### Band gaps of crystals of space group Imm2 from calculation

I ran PBE calculations in VASP for 11 crystals of space group Imm2, and the table gives the band gaps that came out of them. Unlike the other columns, the mean atomic mass follows from the formula alone.

```
crystal    band gap (eV)  mean atomic mass (u)
HgTe                0.02                164.09
Pt9Rh7              0.00                154.76
BeTe                1.93                 68.31
Al2InAs3            0.88                 65.59
SiGe5               0.14                 65.21
ZnSn2N3             0.00                 57.47
Zn2Be3Se5           2.37                 55.27
Ti3Al               0.00                 42.65
NiSi2               0.00                 38.29
Mg2GeN3             0.00                 27.21
BP                  0.23                 20.89
```

As far as this table goes, the mean atomic mass does not follow the band gap in any recognisable way. As a rule, PBE gives band gaps that are smaller than measured ones.